# Calculated band gap on the k-point mesh, net spin moment per atom and volume per atom of crystals of four elements

This table gives the band gap on the k-point mesh, net spin moment per atom and volume per atom of 10 crystals of four elements, as obtained from PBE+U calculations carried out in VASP 6.6.1. A gap below 0.1 eV counts as zero.

```
crystal      structure  gap on the k-point mesh (eV)  net moment per atom (μB)  volume per atom (Å³)
CsVOF3            Pbam                          2.71                     0.167                  18.7
V2MnTl2O8         P4bm                          1.11                     0.231                  17.7
RbK3V2F12        P-4m2                          2.09                     0.111                  17.3
Cs2Mn3CuF12       R-3m                          0.00                     0.667                  16.8
Gd2GaOs2B2        C2/c                          0.00                     2.046                  16.4
Nb2V2Pt4O13       Imm2                          0.00                     0.036                  16.2
EuY2Ga6Ni9      P6/mmm                          0.00                     0.388                  15.3
NaLiMn2F7         Imm2                          0.34                     0.818                  14.1
La2Mn2SnO9        C2/m                          1.00                     0.429                  13.2
Y4TiFe2O10      I4/mmm                          0.00                     0.000                  12.2
```

The largest net spin moment per atom in the table belongs to Gd2GaOs2B2, with 2.046 μB, and the smallest net spin moment per atom to Y4TiFe2O10, with 0.000 μB. No clear trend links the band gap on the k-point mesh to the net spin moment per atom in this table.